## Calculated Debye temperature and volume per atom for crystals of three elements

In this experiment 8 crystals of three elements were calculated with SevenNet-l3i5 in SevenNet 0.13.0, and their Debye temperature and volume per atom are set out below. Only the mean atomic mass is not a computed value. It is given by the formula of each crystal.

```
crystal   structure  elastic Debye temperature (K)  mean atomic mass (u)  volume per atom (Å³)
MnCoB2       P2_1/m                            657                    34                  8.04
Y3Sb2As        Immm                            253                    98                 28.33
Ti2Se2O       P-6m2                            354                    54                 17.66
NaCuO2         C2/m                            380                    30                 12.08
ScAuO2         R-3m                            291                    68                 14.27
TaPd3Rh5       Imm2                            293                   113                 15.05
Hf4SO7           P1                            365                    72                 12.19
Co2NiPt        Amm2                            314                    93                 12.17
```

Sorting the table by volume per atom shows the Debye temperature decreasing for the most part. An exception is Ti2Se2O: its volume per atom is larger than that of ScAuO2 (17.66 Å³ against 14.27 Å³), yet its Debye temperature is higher (354 K against 291 K). The highest Debye temperature belongs to MnCoB2 (657 K) and the lowest to Y3Sb2As (253 K).